**Table of crystals that contain gallium with volume per atom and formation energy**

We calculate volume per atom and formation energy for 15 crystals that contain gallium with LDA, running VASP 6.6.1, and list the results below. Unlike the other columns, the mean atomic mass is read off the formula rather than computed.

| crystal | mean atomic mass (u) | volume per atom (Å³) | formation energy (eV/atom) |
|---|---|---|---|
| AlGa4Sb3P2 (R3m) | 73.31 | 24.620 | -0.17 |
| Al2Ga2In4Sb3As5 (Pm) | 87.04 | 27.101 | -0.17 |
| Ga2InN3 (P-3m1) | 49.38 | 10.204 | -0.20 |
| AlGaIn4As6 (P3m1) | 83.79 | 25.737 | -0.24 |
| Al2GaSbP2 (P3m1) | 51.23 | 22.660 | -0.30 |
| Ga2B3P3N2 (Cm) | 29.28 | 11.819 | -0.31 |
| Al2Ga2InAs5 (R3m) | 68.28 | 23.303 | -0.34 |
| GaIr (CsCl type) | 130.97 | 13.582 | -0.42 |
| AlGaNi12Si2 (I4/mmm) | 53.57 | 10.361 | -0.48 |
| Al2GaAsN2 (I-4m2) | 37.77 | 13.828 | -0.70 |
| Ga2CdS4 (I-4) | 54.30 | 21.361 | -0.77 |
| Al4Ga4P3N5 (I-42m) | 34.36 | 13.551 | -0.78 |
| YGaN2 (I4_1/amd) | 46.66 | 11.980 | -1.13 |
| ScGaN2 (R-3m) | 35.67 | 10.046 | -1.31 |
| YAl4GaN6 (P3m1) | 29.22 | 11.453 | -1.47 |

The volume per atom spans from 10.046 Å³ for ScGaN2 to 27.101 Å³ for Al2Ga2In4Sb3As5. We see a general tendency for a larger volume per atom to go with a higher mean atomic mass. Al2Ga2InAs5 and GaIr do not fit the tendency. With the larger volume per atom (23.303 Å³ against 13.582 Å³), Al2Ga2InAs5 still has the lower mean atomic mass (68.28 u against 130.97 u). The 3 crystals that contain antimony have a mean volume per atom of 24.794 Å³. The others average 14.769 Å³.